### Maximum atomic spin moment and defect formation energy of point defects in crystals that contain nickel

The table below lists the maximum atomic spin moment and defect formation energy of 8 point defects in crystals that contain nickel, all calculated with r2SCAN+rVV10 in the unnamed code.

| crystal | crystal structure | defect | max. spin moment of an atom (μB) | defect formation energy (eV) |
|---|---|---|---|---|
| KNiF3 | cubic perovskite | Ni vacancy, cell of 39 atoms | 1.684 | 4.7 |
| ScNiSb | half-Heusler | Sb vacancy, cell of 47 atoms | 0.053 | 5.5 |
| Mg6NiO8 | Fm-3m | Mg interstitial, cell of 31 atoms | 0.908 | −4.7 |
| NiO2 | P-3m1 | Ni vacancy, cell of 26 atoms | 0.556 | 7.5 |
| NiWO4 | P2/c | Ni vacancy, cell of 23 atoms | 1.432 | 4.9 |
| MnZnNi6 | P4/mmm | Ni vacancy (site 1 of 2), cell of 31 atoms | 3.629 | 1.8 |
| MnNiHO3 | Cmc2_1 | Mn vacancy, cell of 23 atoms | 2.542 | 6.3 |
| CaNi3O4 | Pm-3n | Ni vacancy, cell of 31 atoms | 1.110 | 1.7 |

For these crystals, the defect formation energy and the maximum atomic spin moment appear to be unrelated. The defect formation energy ranges from −4.7 eV for the Mg interstitial in Mg6NiO8 to 7.5 eV for the Ni vacancy in NiO2.

All defects are taken to be neutral. Their energies are given for atoms exchanged with the pure elements.